We calculated the band gap, ionisation energy and electron affinity for 6 films with (110) faces and collected the results in the table below. The method was PBE+D3(BJ), and the program was SIESTA 5.4.2. As a first step, done beforehand, the crystal structures had been relaxed with PBE.

| crystal | crystal structure | film | band gap (eV) | ionisation energy (eV) | electron affinity (eV) |
|---|---|---|---|---|---|
| Mg3ZnO4(110) | P4/mmm | 8.5 Å | 2.582 | 4.840 | 2.3 |
| LiPN2(110) | I-42d | 9.7 Å | 2.881 | 6.058 | 3.2 |
| CsRbSnBr6(110) | F-43m | 15.7 Å | 1.428 | 6.362 | 4.9 |
| InAs(110) | zinc blende | 6.6 Å | 0.599 | 4.867 | 4.3 |
| InCuSe2(110) | I-42d | 4.2 Å | 1.357 | 5.209 | 3.9 |
| Ga2O3(110) | C2/m | 6.0 Å | 2.262 | 7.164 | 4.9 |

When we sorted the crystals by electron affinity, the ionisation energy mostly rose along with it: where the electron affinity was larger, the ionisation energy was usually higher too. Not all crystals followed this. Compared with LiPN2(110), InAs(110) had a larger electron affinity, 4.3 eV against 3.2 eV, and still a lower ionisation energy, 4.867 eV against 6.058 eV.